Crystals that contain oxygen compared by longitudinal speed of sound, mean nearest-neighbour distance and transverse speed of sound

Here we turn to 16 crystals that contain oxygen. Their longitudinal speed of sound, mean nearest-neighbour distance and transverse speed of sound, as calculated with PET-OMat-S in UPET, are listed in the table that follows.

| crystal | structure | longitudinal speed of sound (km/s) | mean nearest-neighbour distance (Å) | transverse speed of sound (km/s) |
|---|---|---|---|---|
| HfNb2VO8 | Pmmm | 7.0 | 2.0435 | 3.53 |
| Li2TaNbO6 | R3 | 5.9 | 1.9462 | 3.41 |
| ZnO | zinc blende | 5.8 | 2.0042 | 2.75 |
| TaIr2RuO8 | Cmm2 | 6.1 | 1.9937 | 3.06 |
| NaLiTaO2 | P3m1 | 4.4 | 2.1219 | 2.30 |
| LiNbO3 | R3c | 6.3 | 1.9373 | 3.52 |
| GeO2 | R32 | 4.6 | 1.7606 | 2.24 |
| VWO4 | Pnc2 | 6.1 | 1.9941 | 2.98 |
| AlGaFe4O8 | F-43m | 6.9 | 1.9156 | 3.72 |
| Hf2TiTaO8 | Pmmm | 6.5 | 2.0366 | 3.45 |
| ZrO2 | P2_1/c | 7.3 | 2.0979 | 3.80 |
| YCoO3 | cubic perovskite | 6.9 | 2.0161 | 3.88 |
| WO3 | ReO3 type | 7.6 | 1.9286 | 4.32 |
| Fe3TeO6 | R3 | 5.8 | 2.0312 | 3.01 |
| La2ScTiO6 | Pm | 5.5 | 2.0622 | 2.94 |
| SrMn2O4 | I4_1/a | 5.7 | 2.0005 | 2.87 |

The transverse speed of sound is highest for WO3, where it reaches 4.32 km/s, and lowest for GeO2, where it comes to 2.24 km/s. We can see a general tendency here: where the transverse speed of sound is higher, the longitudinal speed of sound is mostly higher as well. La2ScTiO6 is one case that doesn't fit. Its transverse speed of sound of 2.94 km/s is higher than the 2.75 km/s of ZnO. Its longitudinal speed of sound of 5.5 km/s is lower than the 5.8 km/s of ZnO.